### Computed formation energy and volume per atom of selected crystals of space group P4mm that contain bromine

Listed below are the calculated formation energy and volume per atom of 8 crystals of space group P4mm that contain bromine. The calculations were done with rev-vdW-DF2 in VASP. The column with the mean atomic mass contains no calculated values. These follow from the formula of each crystal. It should be kept in mind that such calculations cannot tell whether every one of these crystals can actually be made. Some are known only on paper.

| crystal | mean atomic mass (u) | formation energy (eV/atom) | volume per atom (Å³) |
|---|---|---|---|
| AlInPBr | 63 | −0.271 | 25.9 |
| CuSn2SbBr8 | 88 | −0.629 | 32.0 |
| AgSn2SbBr8 | 92 | −0.650 | 40.7 |
| ScInPBr | 68 | −0.808 | 27.7 |
| LiSn2SbBr8 | 84 | −0.872 | 39.4 |
| GeSnBr2O2 | 64 | −1.081 | 18.5 |
| BaSnBr2O2 | 75 | −1.745 | 22.1 |
| SrSnBr2O2 | 66 | −1.813 | 20.8 |

Among the crystals in the table, AgSn2SbBr8 has the largest volume per atom (40.7 Å³) and GeSnBr2O2 has the smallest volume per atom (18.5 Å³). Looking down the table, one sees that the mean atomic mass mostly follows the volume per atom: crystals with a larger volume per atom usually have a higher mean atomic mass. A comparison of AlInPBr with SrSnBr2O2 runs against this tendency: AlInPBr has a larger volume per atom (25.9 Å³ against 20.8 Å³), and yet its mean atomic mass, 63 u, is lower than the 66 u of SrSnBr2O2. The mean volume per atom is 37.4 Å³ for the 3 crystals that contain antimony and 23.0 Å³ for all other entries.